The following table contains bulk modulus and elastic constant C33 for 11 crystals of space group P4/mmm. The values were calculated with the unnamed plane-wave code at the PBE level.

```
crystal    bulk modulus (GPa)  C33 (GPa)
TiSnPb2O6                 159      260.2
Sr2ZrMnO6                 159      287.7
KLaZr2O6                  155      319.7
Ba2ZrHfO6                 152      299.2
BaSrGe2O6                 147      250.8
ScTaCo2                   144      226.6
Ba2ScTaO6                 144      234.7
Al2CoCu                   142      167.6
Sr2TiPbO6                 133      251.1
CaMgZr2P4                  95      224.4
K2CaIN                     20       87.9
```

Where the bulk modulus is higher, the elastic constant C33 is, as a rule, higher too. This tendency is not followed by ScTaCo2 and Sr2TiPbO6. Although ScTaCo2 has the higher bulk modulus (144 GPa against 133 GPa), its elastic constant C33 is lower (226.6 GPa against 251.1 GPa). Also inconsistent with the tendency are the values for TiSnPb2O6 and Ba2ZrHfO6. The elastic constant C33 of TiSnPb2O6 is lower (260.2 GPa against 299.2 GPa), even though TiSnPb2O6 has the higher bulk modulus (159 GPa against 152 GPa). Averaged over the 7 crystals that contain oxygen, the elastic constant C33 is 271.9 GPa. For the other crystals the average is 176.6 GPa.